The table lists the band gaps on the k-point mesh of 6 crystals of space group P2_12_12_1, calculated with r2SCAN in VASP. The geometries were taken from an earlier relaxation with PBE+U. Gaps under 0.1 eV are given as zero. The mean atomic mass is not a calculated result but follows directly from the formula.

| crystal | gap on the k-point mesh (eV) | mean atomic mass (u) |
|---|---|---|
| NaTlNi2O3 | 0.96 | 56.11 |
| CsSrVO4 | 4.01 | 47.92 |
| CsNiBO3 | 2.23 | 41.73 |
| RbSrVO4 | 3.94 | 41.15 |
| KSrVO4 | 3.93 | 34.52 |
| SrMnF5 | 1.45 | 33.94 |

The mean atomic mass does not follow the band gap on the k-point mesh in any clear way here.